The band gap, minimum optical phonon frequency and density of 7 crystals of space group Cm that contain tellurium are shown below. They were computed with VASP 6.6.1 at the PBE level.

```
crystal	band gap (eV)	min. optical phonon at Γ (cm⁻¹)	density (g/cm³)
Ge2BiSbTe5	0.362	-52.9	6.22
CuAu2TeS3I	0.566	11.6	5.82
CuAg2TeS3I	0.729	26.5	5.16
CuAg2TeS3Cl	1.005	32.9	4.68
MgZnCd2Te4	1.003	33.5	5.03
Zn4TeS3	0.806	50.0	4.50
Li2CuTeS3I	1.181	59.9	3.66
```

Among these crystals, the density is highest for Ge2BiSbTe5 and lowest for Li2CuTeS3I. The values are 6.22 g/cm³ and 3.66 g/cm³. The density and the minimum optical phonon frequency tend to move in opposite directions. A higher density usually goes with a lower minimum optical phonon frequency. MgZnCd2Te4 and CuAg2TeS3Cl are an exception. MgZnCd2Te4 has the higher density (5.03 g/cm³ against 4.68 g/cm³). Yet its minimum optical phonon frequency is higher, at 33.5 cm⁻¹ against 32.9 cm⁻¹.

Band gaps calculated with PBE are usually smaller than measured ones. An imaginary phonon frequency appears in the table as a negative value. Where one occurs, the structure is not stable in its present form.